The table below lists the density and maximum zone-centre phonon frequency without LO shift of 13 crystals of space group P4/mmm. All values were calculated with r2SCAN in the unnamed code.

```
crystal	density (g/cm³)	max. phonon at Γ, no LO shift (cm⁻¹)
Pt2WMo	18.26	220
FePt	14.99	240
TlPd5Se	11.46	197
Mn6NiPtN2	9.97	727
ZrHfO4	8.48	700
Rb2TaNbO6	6.83	767
Cd2TeS	6.54	168
Mg2AgPd	6.47	284
Sr2TiPbO6	6.46	774
Sc3InN4	5.42	630
RbZn4As3	5.29	232
Ti4CN3	5.29	633
Na4Cd2CS2	3.51	331
```

Sr2TiPbO6 has the highest maximum zone-centre phonon frequency without LO shift in the table (774 cm⁻¹), and Cd2TeS the lowest (168 cm⁻¹). In this table there is no clear relation between the density and the maximum zone-centre phonon frequency without LO shift. The 3 crystals that contain oxygen have a mean maximum zone-centre phonon frequency without LO shift of 747 cm⁻¹, compared with 366 cm⁻¹ for the others. Although the density of Cd2TeS (6.54 g/cm³) is close to that of Sr2TiPbO6 (6.46 g/cm³), their maximum zone-centre phonon frequencies without LO shift differ clearly, at 168 cm⁻¹ and 774 cm⁻¹.